This table covers 8 crystals that contain lead. It gives their volume per atom and density of states near the Fermi level, calculated with PBE. The program was VASP 6.6.1. The mass column needs no calculation. The formula fixes it.

```
crystal             mean atomic mass (u)  volume per atom (Å³)  DOS within 0.2 eV of the Fermi level (states/eV per atom)
SnPbSeO2 (P4/mmm)                  87.38                18.931                                                      0.119
TaPb2SbO6 (P4/mmm)                 81.31                14.718                                                      0.185
HgPbO2 (Pmma)                     109.95                16.973                                                      0.227
TaRuPb2O6 (Fm-3m)                  79.24                13.129                                                      0.333
NbRuPb2O6 (I4/m)                   70.44                13.038                                                      0.339
Si2Pb3C3 (Amm2)                    89.23                21.106                                                      0.419
Cd3Pb3B2C2 (P-6m2)                100.45                20.039                                                      0.428
MgIrPb2O6 (Fm-3m)                  72.69                12.808                                                      0.599
```

As a rule, the mean atomic mass is higher where the volume per atom is larger. The rule is not strict. Compare Si2Pb3C3 and HgPbO2. The volume per atom of Si2Pb3C3 is larger: 21.106 Å³ against 16.973 Å³. But its mean atomic mass is lower: 89.23 u against 109.95 u. The largest volume per atom belongs to Si2Pb3C3, at 21.106 Å³. The smallest volume per atom belongs to MgIrPb2O6, at 12.808 Å³.